We report here the band gap and effective hole mass of 6 sheets that contain bismuth. Each value comes from a PBEsol calculation run in GPAW. The crystal structures used here had been relaxed beforehand with r2SCAN.

| crystal | band gap (eV) | hole mass (mₑ) |
|---|---|---|
| ScBiSb2Se6 | 0.9 | 0.988 |
| BiSbTe3 | 0.8 | 0.751 |
| ScBiSb2Te6 | 0.9 | 0.890 |
| ScBi2SbTe6 | 0.9 | 1.018 |
| GaBi2SbTe6 | 0.3 | 0.444 |
| ScBiSb2S6 | 1.1 | 1.013 |

When the crystals are compared pairwise, the one with the larger band gap mostly has the larger effective hole mass too. An exception is found in ScBiSb2S6 and ScBi2SbTe6. The band gap is 1.1 eV for ScBiSb2S6 and 0.9 eV for ScBi2SbTe6, so ScBiSb2S6 has the larger band gap, while its effective hole mass, 1.013 mₑ, is smaller than that of ScBi2SbTe6, 1.018 mₑ. The band gap ranges from 0.3 eV for GaBi2SbTe6 to 1.1 eV for ScBiSb2S6.